Computed density of states near the Fermi level and defect formation energy for point defects in crystals that contain selenium

The density of states near the Fermi level and defect formation energy reported here for 12 point defects in crystals that contain selenium are calculated values. They were obtained with the unnamed plane-wave code, using PBE+D3(BJ).

```
crystal     crystal structure                                             defect  DOS within 0.4 eV of the Fermi level (states/eV per atom)  defect formation energy (eV)
Hf3SnSe8                P-3m1        Se vacancy (next to 3 Hf), cell of 35 atoms                                                       0.14                          2.00
VWSe2S2                  P3m1                 Se-on-W antisite, cell of 24 atoms                                                       0.47                          5.39
TaMoSe2S2               P-6m2                  Cu interstitial, cell of 25 atoms                                                       0.27                          0.06
NbSn2Se2S4               P3m1  S-on-Se antisite (next to 3 Nb), cell of 36 atoms                                                       0.26                         −0.35
NbPtSe3S                 P3m1                   S interstitial, cell of 25 atoms                                                       0.34                          1.01
Hf2TeSe2S                  Pm         Se vacancy (site 1 of 2), cell of 23 atoms                                                       0.32                          3.31
Nb3VSe8                  P3m1         Nb vacancy (site 3 of 3), cell of 35 atoms                                                       0.64                          4.60
Zr3TiSe7S                P3m1         Zr vacancy (site 2 of 3), cell of 35 atoms                                                       0.44                          7.33
Nb2Se3S                  P3m1        Nb vacancy (next to 6 Se), cell of 23 atoms                                                       0.59                          4.36
Hf2Te2SeS                  Cm  Se-on-Te antisite (site 2 of 2), cell of 36 atoms                                                       0.18                         −0.76
GeSeS                   P-3m1  S-on-Ge antisite (next to 6 Se), cell of 54 atoms                                                       0.20                          1.06
ZrTi2Se5S                P3m1                        S vacancy, cell of 35 atoms                                                       0.37                          3.76
```

With 0.64 states/eV per atom, the Nb vacancy in Nb3VSe8 has the highest density of states near the Fermi level of all crystals in the table, whereas the density of states near the Fermi level of the Se vacancy in Hf3SnSe8 is lowest, at 0.14 states/eV per atom. In general, a higher defect formation energy is accompanied by a higher density of states near the Fermi level. An exception to this trend is the Se vacancy in Hf3SnSe8: its defect formation energy is higher than that of the Cu interstitial in TaMoSe2S2 (2.00 eV vs 0.06 eV), yet its density of states near the Fermi level is lower (0.14 states/eV per atom vs 0.27 states/eV per atom). Averaged over the 3 crystals that contain hafnium, the density of states near the Fermi level is 0.21 states/eV per atom. For the other crystals, the average is 0.40 states/eV per atom.

Defect energies are reported for neutral defects, with atoms exchanged with the pure elements.